Calculated band gap and effective hole mass of crystals that contain arsenic

The band gap and effective hole mass of 10 crystals that contain arsenic have been calculated with LDA, using VASP. The results are collected in the following table. Before the values were calculated, the structures were relaxed with r2SCAN.

| crystal | band gap (eV) | hole mass (mₑ) |
|---|---|---|
| Al4AsP3 (Amm2) | 1.23 | 0.3 |
| Ba2TaAsO6 (Fm-3m) | 2.28 | 0.3 |
| Sr3Si2As4 (C2/c) | 0.83 | 0.3 |
| B5As2P3 (R3m) | 0.96 | 0.3 |
| CaAlAsO (P6_3mc) | 2.01 | 0.3 |
| NbAsO4 (P-1) | 2.18 | 2.0 |
| Al4GaAsP4 (R3m) | 1.30 | 0.3 |
| AlGa4As5 (R3m) | 0.47 | 0.1 |
| CaInAsO (P6_3mc) | 0.70 | 0.2 |
| ZnAlAsS (R3m) | 1.11 | 0.3 |

For Ba2TaAsO6 a band gap of 2.28 eV was obtained, the largest in the set, and for AlGa4As5 one of 0.47 eV, the smallest. Crystals with a larger band gap tend to have a larger effective hole mass as well. An exception is found in Ba2TaAsO6 and NbAsO4: the band gap of Ba2TaAsO6 is larger (2.28 eV against 2.18 eV), yet its effective hole mass is smaller (0.3 mₑ against 2.0 mₑ).